## Table of Debye temperature, shear modulus and Poisson's ratio for crystals of two elements

The table lists the Debye temperature, shear modulus and Poisson's ratio of 9 crystals of two elements, calculated with PET-MAD-S 1.6+D3(BJ) in UPET.

<table>
<tr><th>crystal</th><th>elastic Debye temperature (K)</th><th>shear modulus (GPa)</th><th>Poisson's ratio</th></tr>
<tr><td>Sn3N4 (P6_3/m)</td><td>297.9</td><td>30</td><td>0.38</td></tr>
<tr><td>HgTe (wurtzite)</td><td>132.7</td><td>13</td><td>0.36</td></tr>
<tr><td>ZnS (R3m)</td><td>350.5</td><td>33</td><td>0.31</td></tr>
<tr><td>ZnSe (R3m)</td><td>275.5</td><td>29</td><td>0.30</td></tr>
<tr><td>GaN (wurtzite)</td><td>623.1</td><td>110</td><td>0.26</td></tr>
<tr><td>TaP (I4_1md)</td><td>401.2</td><td>104</td><td>0.26</td></tr>
<tr><td>InS (Pnnm)</td><td>235.6</td><td>22</td><td>0.24</td></tr>
<tr><td>MgS (rock salt)</td><td>591.7</td><td>58</td><td>0.22</td></tr>
<tr><td>TaN (I4_1md)</td><td>597.7</td><td>245</td><td>0.16</td></tr>
</table>

As a tendency, the shear modulus is higher in those crystals whose Debye temperature is higher. Compare GaN and TaN: the first has the higher Debye temperature, 623.1 K against 597.7 K, but its shear modulus is lower, 110 GPa against 245 GPa.

A nearly equal Debye temperature, 591.7 K for MgS and 597.7 K for TaN, does not mean a similar shear modulus. The values are 58 GPa and 245 GPa. Averaged over the 3 crystals that contain nitrogen, the Debye temperature is 506.2 K. Over the remaining crystals it is 331.2 K.